### Computed formation energy and elastic constant C33 of some crystals of space group R3m

The table collects calculated formation energy and elastic constant C33 for 10 crystals of space group R3m. The method was MACE-MPA-0, and the program MACE.

| crystal | formation energy (eV/atom) | C33 (GPa) |
|---|---|---|
| MgAlGa3CdSe8 | -0.6398 | 105.9 |
| TiSbO3 | -2.1393 | 131.1 |
| Li4In2CoAu | -0.2487 | 108.2 |
| V2MnCoSb2 | -0.1155 | 171.5 |
| TiAl2Co | -0.1544 | 223.5 |
| AlGaIn5N7 | -0.1712 | 251.4 |
| Mg3Zn4O7 | -2.0736 | 215.8 |
| MgZn2Cd2Te5 | -0.5585 | 69.7 |
| Ni3Ag3Sn2 | 0.0809 | 129.3 |
| Si4Ge5Pb | 0.1103 | 124.3 |

There is no obvious connection here between elastic constant C33 and formation energy. Compare TiSbO3 and Ni3Ag3Sn2. Their elastic constant C33 is almost equal, at 131.1 GPa and 129.3 GPa, whereas the formation energy is -2.1393 eV/atom for the one and 0.0809 eV/atom for the other. Looking down the column for elastic constant C33, we find the highest value for AlGaIn5N7 (251.4 GPa) and the lowest for MgZn2Cd2Te5 (69.7 GPa).

Whether all of these crystals can be made is not something calculations of this sort can settle. Some of them exist only on paper.